For 9 crystals of space group R-3m that contain nitrogen, the density and longitudinal speed of sound were computed at the MACE-MPA-0 level with MACE. The values are given in the table.

| crystal | density (g/cm³) | longitudinal speed of sound (km/s) |
|---|---|---|
| LaZrN2 | 7.29 | 6.81 |
| Al4InN5 | 5.22 | 9.05 |
| Hf3Cr2N5 | 11.42 | 5.71 |
| GaIn4N5 | 8.08 | 6.03 |
| TaNb3C2N2 | 9.52 | 7.18 |
| ZrHf4N5 | 12.34 | 5.99 |
| Al2PN | 3.47 | 6.84 |
| Ti3N2 | 5.07 | 7.69 |
| TiMoN2 | 7.20 | 7.73 |

The extremes of the longitudinal speed of sound were 9.05 km/s for Al4InN5 and 5.71 km/s for Hf3Cr2N5. In general, a higher density went together with a lower longitudinal speed of sound, although not in every case. Against this tendency, the density of TiMoN2 (7.20 g/cm³) exceeded that of Al2PN (3.47 g/cm³), while the longitudinal speed of sound of TiMoN2, at 7.73 km/s, was higher than that of Al2PN, at 6.84 km/s.